The shear modulus, transverse speed of sound and mean nearest-neighbour distance of crystals that contain copper

Calculations with SevenNet-l3i5 in SevenNet gave the shear modulus, transverse speed of sound and mean nearest-neighbour distance of 13 crystals that contain copper. These values are collected in the table.

| crystal | structure | shear modulus (GPa) | transverse speed of sound (km/s) | mean nearest-neighbour distance (Å) |
|---|---|---|---|---|
| Cu4AgAu3Sn4 | Amm2 | 17 | 1.3 | 2.71 |
| Cd2Cu2SeS3 | Cm | 12 | 1.6 | 2.37 |
| BaCuRuAs2 | I-4m2 | 24 | 1.8 | 2.64 |
| YInCu2 | Heusler | 26 | 1.9 | 2.88 |
| MgCoCu2O4 | Cm | 18 | 2.0 | 1.96 |
| Al4CuRu | I422 | 25 | 2.3 | 2.56 |
| CuGeP2 | I-42d | 25 | 2.4 | 2.30 |
| CoNiCuGe2 | Pm | 50 | 2.4 | 2.41 |
| CeYCu4Si2Ge2 | P4mm | 47 | 2.6 | 2.53 |
| CoCu | R-3m | 70 | 2.8 | 2.50 |
| CoNiCu2 | P4mm | 71 | 2.8 | 2.49 |
| YGa3Cu4O8 | C2/m | 45 | 2.8 | 1.91 |
| CuSi2P3 | Imm2 | 38 | 3.4 | 2.24 |

The shear modulus ranges from 12 GPa for Cd2Cu2SeS3 to 71 GPa for CoNiCu2. Crystals with a higher transverse speed of sound mostly have a higher shear modulus as well. CuSi2P3 and CoNiCuGe2 break the tendency. With 3.4 km/s, the transverse speed of sound of CuSi2P3 is higher than the 2.4 km/s of CoNiCuGe2. Its shear modulus, 38 GPa, is lower than the 50 GPa of CoNiCuGe2. Of the crystals listed, 4 contain cobalt. Their shear modulus averages 52 GPa, against 29 GPa for the others.